# A table of formation energy and volume per atom for crystals of space group Pm

What follows is a table of 6 crystals of space group Pm together with their formation energy and volume per atom. The values are not measured but calculated, using r2SCAN as implemented in the unnamed code. The mean atomic mass is listed alongside the calculated values, although it follows simply from the composition given by the formula.

```
crystal,formation energy (eV/atom),volume per atom (Å³),mean atomic mass (u)
NiPt7Si7Ge,-0.63,14.9,106
AlIn5Sb4AsN,-0.12,29.1,98
CoPdSiGe,-0.36,13.7,67
Li2Sb2SeS3,-0.74,22.8,54
Al5GaIn2As5N3,-0.51,18.5,53
Si2SnN4,-0.60,12.1,33
```

In this table the formation energy does not follow the volume per atom in any evident manner. The formation energies range from -0.74 eV/atom for Li2Sb2SeS3 up to -0.12 eV/atom for AlIn5Sb4AsN.